This table contains change in volume per atom, distance to the site's neighbours and density of states near the Fermi level of 16 point defects in crystals that contain platinum, computed at the PBE level with the unnamed code.

```json
[
  {"crystal": "Y2ZnPt", "crystal structure": "P4/mmm", "defect": "10% Ga", "change in volume (%)": -0.2, "mean distance to neighbours (Å)": 3.298, "DOS within 0.4 eV of the Fermi level (states/eV per atom)": 0.61},
  {"crystal": "PtTeSe", "crystal structure": "P3m1", "defect": "In-doped, cell of 27 atoms", "change in volume (%)": 3.8, "mean distance to neighbours (Å)": 2.857, "DOS within 0.4 eV of the Fermi level (states/eV per atom)": 0.29},
  {"crystal": "VPt3", "crystal structure": "Cu3Au type", "defect": "W-doped, cell of 32 atoms", "change in volume (%)": 0.7, "mean distance to neighbours (Å)": 2.771, "DOS within 0.4 eV of the Fermi level (states/eV per atom)": 1.02},
  {"crystal": "PtRu2", "crystal structure": "Immm", "defect": "Mn-doped, cell of 27 atoms", "change in volume (%)": -0.3, "mean distance to neighbours (Å)": 2.720, "DOS within 0.4 eV of the Fermi level (states/eV per atom)": 0.96},
  {"crystal": "MnFe2Pt", "crystal structure": "Pmm2", "defect": "12.5% Pb", "change in volume (%)": 1.7, "mean distance to neighbours (Å)": 2.699, "DOS within 0.4 eV of the Fermi level (states/eV per atom)": 0.96},
  {"crystal": "Fe3Co2Pt", "crystal structure": "P2/m", "defect": "25% Ni", "change in volume (%)": -0.7, "mean distance to neighbours (Å)": 2.697, "DOS within 0.4 eV of the Fermi level (states/eV per atom)": 0.84},
  {"crystal": "PtRu11", "crystal structure": "Pmm2", "defect": "4.55% Fe", "change in volume (%)": -0.6, "mean distance to neighbours (Å)": 2.688, "DOS within 0.4 eV of the Fermi level (states/eV per atom)": 0.95},
  {"crystal": "Fe2Ni2PdPt3", "crystal structure": "Cmmm", "defect": "25% Co", "change in volume (%)": -0.5, "mean distance to neighbours (Å)": 2.680, "DOS within 0.4 eV of the Fermi level (states/eV per atom)": 1.04},
  {"crystal": "VNiPt", "crystal structure": "Imm2", "defect": "20% Li", "change in volume (%)": 0.5, "mean distance to neighbours (Å)": 2.679, "DOS within 0.4 eV of the Fermi level (states/eV per atom)": 0.82},
  {"crystal": "CoPtSi2", "crystal structure": "Pmc2_1", "defect": "12.5% In", "change in volume (%)": 4.1, "mean distance to neighbours (Å)": 2.674, "DOS within 0.4 eV of the Fermi level (states/eV per atom)": 0.33},
  {"crystal": "Ti7PtSi8", "crystal structure": "Pm", "defect": "As-doped, cell of 32 atoms", "change in volume (%)": 1.0, "mean distance to neighbours (Å)": 2.660, "DOS within 0.4 eV of the Fermi level (states/eV per atom)": 0.58},
  {"crystal": "Mn3Co3Pt2", "crystal structure": "P4mm", "defect": "12.5% Au", "change in volume (%)": 0.5, "mean distance to neighbours (Å)": 2.659, "DOS within 0.4 eV of the Fermi level (states/eV per atom)": 1.06},
  {"crystal": "NiPd2Pt5Si8", "crystal structure": "Pm", "defect": "6.25% Ga", "change in volume (%)": 0.4, "mean distance to neighbours (Å)": 2.635, "DOS within 0.4 eV of the Fermi level (states/eV per atom)": 0.26},
  {"crystal": "Pd4Pt2Si2Ge", "crystal structure": "Amm2", "defect": "Zn-doped, cell of 36 atoms", "change in volume (%)": -0.6, "mean distance to neighbours (Å)": 2.619, "DOS within 0.4 eV of the Fermi level (states/eV per atom)": 0.18},
  {"crystal": "NiPd2PtGe4", "crystal structure": "Pm", "defect": "6.25% As", "change in volume (%)": 0.4, "mean distance to neighbours (Å)": 2.565, "DOS within 0.4 eV of the Fermi level (states/eV per atom)": 0.34},
  {"crystal": "NiPtSi2", "crystal structure": "Pmc2_1", "defect": "Co-doped, cell of 32 atoms", "change in volume (%)": -0.3, "mean distance to neighbours (Å)": 2.528, "DOS within 0.4 eV of the Fermi level (states/eV per atom)": 0.27}
]
```

The change in volume per atom and the distance to the site's neighbours do not appear to be related in any clear way here. CoPtSi2 with 12.5% In shows the largest change in volume per atom of the table and Fe3Co2Pt with 25% Ni the smallest.